Calculated longitudinal speed of sound and c-axis thermal expansion coefficient at 300 K for crystals of space group P-3m1

This entry recorded the longitudinal speed of sound and c-axis thermal expansion coefficient at 300 K of 11 crystals of space group P-3m1. All values were calculated at the PET-OMAD-S level with UPET 0.3.1.

| crystal | longitudinal speed of sound (km/s) | c-axis thermal expansion coefficient at 300 K (×10⁻⁶/K) |
|---|---|---|
| Si3Ge | 6.8 | -3.6 |
| HfMoC2 | 6.6 | 1.9 |
| WMoC2 | 7.5 | 2.2 |
| RhRu | 6.4 | 9.1 |
| In3Pd2 | 4.0 | 11.6 |
| Pb3TeSe2 | 3.0 | 17.0 |
| Mg2SnS3 | 5.8 | 17.6 |
| SrCd2As2 | 3.8 | 19.2 |
| Mg3As2 | 5.0 | 19.3 |
| BaCd2As2 | 3.6 | 27.3 |
| Cd2SnS3 | 4.3 | 45.0 |

The longitudinal speed of sound ranged from 3.0 km/s for Pb3TeSe2 to 7.5 km/s for WMoC2. The table showed a tendency for crystals of larger c-axis thermal expansion coefficient at 300 K to have a lower longitudinal speed of sound. The tendency did not hold for Cd2SnS3 and Pb3TeSe2. With a larger c-axis thermal expansion coefficient at 300 K (45.0 ×10⁻⁶/K against 17.0 ×10⁻⁶/K), Cd2SnS3 nevertheless had the higher longitudinal speed of sound of the two (4.3 km/s against 3.0 km/s). Another exception was found for Mg2SnS3 and In3Pd2. Although Mg2SnS3 had the larger c-axis thermal expansion coefficient at 300 K, at 17.6 ×10⁻⁶/K compared with 11.6 ×10⁻⁶/K for In3Pd2, its longitudinal speed of sound (5.8 km/s) was higher than that of In3Pd2 (4.0 km/s). The 3 crystals that contain cadmium had a mean longitudinal speed of sound of 3.9 km/s, the others a mean of 5.6 km/s.